Calculated maximum atomic spin moment and gap between filled and empty levels of point defects in crystals that contain calcium

Using r2SCAN+rVV10 in the unnamed plane-wave code, maximum atomic spin moment and gap between filled and empty levels were calculated for 9 point defects in crystals that contain calcium, and the table gives the results. The crystal structures were relaxed beforehand with another method, r2SCAN.

```
crystal	crystal structure	defect	max. spin moment of an atom (μB)	gap between filled and empty levels (eV)
CaI2	Pnnm	H interstitial, cell of 25 atoms	0.5	1.77
CaMoO4	I4_1/a	Sc-doped, cell of 48 atoms	0.2	0.00
CaCN2	R-3m	Cu interstitial, cell of 53 atoms	0.0	0.46
CaV2O5	Pmmn	Fe-doped, cell of 32 atoms	3.7	0.08
CaGe2O5	Pbam	Ga-doped, cell of 32 atoms	0.2	0.14
CaCdSi2O6	C2/c	Cd vacancy, cell of 39 atoms	0.3	0.00
Ca2NbBiO6	Amm2	La-doped, cell of 40 atoms	0.1	1.09
CaMo2PbO8	I-4	Cu interstitial, cell of 25 atoms	0.4	0.09
CaTiGeO5	C2/c	P-doped, cell of 32 atoms	0.4	1.20
```

In this table the gap between filled and empty levels and the maximum atomic spin moment show no clear relation.